Calculated values: elastic constant C33, elastic constant C12 and elastic constant C13 of crystals of four elements

The table below lists elastic constant C33, elastic constant C12 and elastic constant C13 for 10 crystals of four elements, calculated with MACE-MPA-0 in MACE. Mean atomic mass comes from the formula alone, not from the calculations.

```
crystal,structure,C33 (GPa),C12 (GPa),C13 (GPa),mean atomic mass (u)
NbCr2WN2,P4mm,308.76,239.4,154.1,68
LaTlSeS,R3m,54.90,22.0,22.8,114
TiCdNiCu,P4mm,125.41,103.1,79.6,71
Hf2InFe4As,R-3m,249.06,100.2,80.7,96
BaZrAl4Au4,P4mm,89.01,53.0,71.9,112
La2CoNiTe6,R-3,72.27,60.4,46.2,116
Cs2InAuI6,P4/mmm,19.36,13.7,11.9,134
Cs4TiSnI12,R-3m,13.94,5.2,4.3,123
Fe2CoNi4Pd,P4/mmm,286.44,92.0,155.5,64
GaCuSi2O6,R3,252.07,158.6,95.8,29
```

The highest elastic constant C33 in the table belongs to NbCr2WN2 (308.76 GPa), the lowest to Cs4TiSnI12 (13.94 GPa). Sorting by elastic constant C13 roughly sorts by elastic constant C33 as well, with a higher elastic constant C13 usually meaning a higher elastic constant C33. The tendency breaks for Fe2CoNi4Pd and NbCr2WN2. Although the elastic constant C13 of Fe2CoNi4Pd (155.5 GPa) is higher than that of NbCr2WN2 (154.1 GPa), the elastic constant C33 of Fe2CoNi4Pd (286.44 GPa) is lower than that of NbCr2WN2 (308.76 GPa). The elastic constant C13 of TiCdNiCu (79.6 GPa) is close to that of Hf2InFe4As (80.7 GPa). Their elastic constant C33 values, 125.41 GPa and 249.06 GPa, are not.